### Calculated effective electron mass and minimum direct gap for crystals of four elements

This file holds effective electron mass and minimum direct gap for 6 crystals of four elements. The values come from rSCAN calculations run in GPAW. Structure relaxation was done with HSE06+D3 prior to the calculations listed here. The column for mean atomic mass is taken from the formula. No calculation was needed for it.

```
crystal      structure  mean atomic mass (u)  electron mass (mₑ)  minimum direct gap (eV)
Mg2Al2Te2S3      P-3m1                 50.44               0.339                      3.2
AlSiPS            P3m1                 29.53               0.564                      2.4
AlGePS            P3m1                 40.66               0.522                      2.3
Mg2Sc2Te2S3      P-3m1                 54.43               2.417                      2.2
Mg2In2Te2S3      P-3m1                 69.96               0.325                      2.0
AlSnPS            P3m1                 52.18               0.536                      1.5
```

The minimum direct gap is largest for Mg2Al2Te2S3 and smallest for AlSnPS. The values are 3.2 eV and 1.5 eV. Sorting by minimum direct gap roughly reverses the order by mean atomic mass. Crystals with a larger minimum direct gap mostly have a lower mean atomic mass. Mg2Al2Te2S3 is an exception. Its minimum direct gap is larger than that of AlSiPS (3.2 eV against 2.4 eV). Yet its mean atomic mass is higher: 50.44 u against 29.53 u. In the series AlSiPS 2.4 eV, AlGePS 2.3 eV, AlSnPS 1.5 eV, one element moves down its group. The minimum direct gap falls at each step. Whether a crystal can be made is not shown by these calculations. Some entries are known only in theory.